### Band gap, electron affinity and mean nearest-neighbour distance of films with (010) faces

The table below lists the band gap, electron affinity and mean nearest-neighbour distance of 8 films with (010) faces, all calculated with PBE in VASP 6.6.1.

| crystal | crystal structure | film | band gap (eV) | electron affinity (eV) | mean nearest-neighbour distance (Å) |
|---|---|---|---|---|---|
| ZnCdO2(010) | Pmc2_1 | 12.1 Å | 0.486 | 5.029 | 2.03 |
| Al2GaIn2P5(010) | Cm | 6.0 Å | 0.646 | 4.812 | 2.40 |
| As2Te2S(010) | C2/m | 7.7 Å | 0.795 | 4.319 | 2.46 |
| MgZnO2(010) | Pmc2_1 | 11.4 Å | 2.086 | 4.232 | 1.94 |
| Al2O3(010) | Pnnm | 9.7 Å | 3.185 | 4.224 | 1.72 |
| KSb2(010) | C2/m | 8.4 Å | 0.377 | 3.530 | 3.08 |
| TeO2(010) | P2_12_12_1 | 10.2 Å | 2.909 | 2.872 | 1.89 |
| ZrO2(010) | P2_1/c | 10.5 Å | 1.986 | 1.662 | 2.05 |

The largest band gap in the table belongs to Al2O3(010) (3.185 eV), and the smallest to KSb2(010) (0.377 eV). Taken across the table, the crystals with the larger mean nearest-neighbour distance mostly show the smaller band gap. It does not hold for As2Te2S(010) against ZnCdO2(010): mean nearest-neighbour distance 2.46 Å against 2.03 Å, but band gap 0.795 eV against 0.486 eV, so the band gap of As2Te2S(010) is larger. The 5 crystals that contain oxygen have a mean band gap of 2.130 eV, against 0.606 eV for the others. Mean nearest-neighbour distance hardly separates ZnCdO2(010) from ZrO2(010) (2.03 Å and 2.05 Å), whereas band gap does so clearly (0.486 eV and 1.986 eV).